### Computed values for point defects in crystals that contain tin: substitution energy, maximum gap near the Fermi level and change in volume per atom

For 7 point defects in crystals that contain tin, we collect here the substitution energy, maximum gap near the Fermi level and change in volume per atom as calculated with PBE using VASP 6.6.1.

| crystal | crystal structure | defect | substitution energy (eV) | max. gap near the Fermi level (eV) | change in volume (%) |
|---|---|---|---|---|---|
| SnSiO4 | C222_1 | Ge-doped, cell of 24 atoms | −0.9 | 3.12 | −2.720 |
| Cu2ZnSnS4 | I-4 | In-doped, cell of 32 atoms | −0.3 | 0.27 | −0.083 |
| GeSn3O8 | Immm | Ta-doped, cell of 24 atoms | −3.4 | 0.73 | 1.034 |
| SnPb2S3 | P-3m1 | Bi-doped, cell of 24 atoms | 0.9 | 0.28 | 0.132 |
| LiSn2SbO6 | R3 | In-doped, cell of 30 atoms | 0.2 | 0.28 | −0.629 |
| SrSnO3 | cubic perovskite | Ni-doped, cell of 40 atoms | 3.8 | 0.75 | −2.469 |
| BaSnS2 | P2_1/c | La-doped, cell of 32 atoms | 0.6 | 1.46 | −1.893 |

Of all entries, Ta-doped GeSn3O8 shows the largest change in volume per atom, 1.034 %, and Ge-doped SnSiO4 the smallest, −2.720 %. There is a general trend for the maximum gap near the Fermi level to be smaller where the change in volume per atom is larger. Still, there are departures from the trend, such as Ta-doped GeSn3O8 and In-doped Cu2ZnSnS4. Here Ta-doped GeSn3O8 has the larger change in volume per atom, at 1.034 % against −0.083 %, while its maximum gap near the Fermi level is larger, at 0.73 eV against 0.27 eV. Defect energies are given for neutral defects, with atoms exchanged with the pure elements.